Calculated elastic constant C44, Grüneisen parameter, volume per atom and entropy at 298 K: crystals that contain tantalum

Calculations with PET-OMAD-S in UPET gave elastic constant C44, Grüneisen parameter, volume per atom and entropy at 298 K for 15 crystals that contain tantalum. The table collects the results.

| crystal | structure | C44 (GPa) | Grüneisen parameter at 300 K | volume per atom (Å³) | entropy at 298 K (J/(K·mol of atoms)) |
|---|---|---|---|---|---|
| Ta3Nb | P4/mmm | 23 | 1.767 | 17.6 | 42 |
| Ta7W | Im-3m | 30 | 1.985 | 17.3 | 43 |
| TaMo | CsCl type | 42 | 1.898 | 16.3 | 34 |
| TaW | Fd-3m | 70 | 1.737 | 16.5 | 36 |
| TaInNi2 | Heusler | 90 | 2.539 | 14.2 | 38 |
| ZrTaCN | P4/mmm | 92 | 1.668 | 11.4 | 21 |
| TaRh | P4/mmm | 96 | 2.591 | 15.4 | 37 |
| TaC | WC type | 96 | 1.826 | 11.3 | 22 |
| TaNbC2 | P4/mmm | 100 | 2.122 | 11.0 | 22 |
| TaPd | P4/mmm | 116 | 2.541 | 15.7 | 37 |
| TaNi3 | I4/mmm | 132 | 2.048 | 11.9 | 30 |
| HfTaN2 | P-3m1 | 152 | 2.063 | 11.2 | 23 |
| Zr2TaC2N | P-3m1 | 191 | 1.590 | 11.8 | 18 |
| TaCo2Ir | P4/mmm | 200 | 1.651 | 12.7 | 30 |
| Hf2TaC3 | P-3m1 | 208 | 1.696 | 11.7 | 20 |

The elastic constant C44 is highest for Hf2TaC3 (208 GPa). It is lowest for Ta3Nb (23 GPa). Crystals with a higher entropy at 298 K mostly have a lower elastic constant C44. The rule has exceptions. One exception is TaNi3. Its entropy at 298 K of 30 J/(K·mol of atoms) exceeds the 21 J/(K·mol of atoms) of ZrTaCN. Its elastic constant C44, 132 GPa, is nevertheless higher than the 92 GPa of ZrTaCN. Another departure from the tendency involves TaCo2Ir and TaC. Of the two, TaCo2Ir has the higher entropy at 298 K (30 J/(K·mol of atoms) versus 22 J/(K·mol of atoms)). Its elastic constant C44 is higher, however, with 200 GPa versus 96 GPa for TaC.